**Ionisation energy and minimum direct gap across films with (110) faces, calculated values**

The table below lists the ionisation energy and minimum direct gap of 6 films with (110) faces, which I calculated with PW91 in GPAW 26.7.0. All structures used here had already been relaxed with PBE.

| crystal | crystal structure | film | ionisation energy (eV) | minimum direct gap (eV) |
|---|---|---|---|---|
| InSb(110) | zinc blende | 4.7 Å | 4.7 | 1.4 |
| SrF2(110) | fluorite | 10.4 Å | 6.5 | 5.4 |
| SiGe(110) | zinc blende | 7.9 Å, H-capped | 4.6 | 1.4 |
| GaN(110) | zinc blende | 9.7 Å | 5.9 | 1.6 |
| AgGaS2(110) | I-42d | 4.1 Å | 6.3 | 2.6 |
| ZnSiP2(110) | I-42d | 9.6 Å | 5.6 | 1.1 |

The data show a positive link between ionisation energy and minimum direct gap, although some crystals may not follow it. An example against the trend: ZnSiP2(110) has a higher ionisation energy than SiGe(110), 5.6 eV compared with 4.6 eV, and still a smaller minimum direct gap, 1.1 eV compared with 1.4 eV. SrF2(110) has the largest minimum direct gap in the table, at 5.4 eV, and ZnSiP2(110) the smallest minimum direct gap, at 1.1 eV.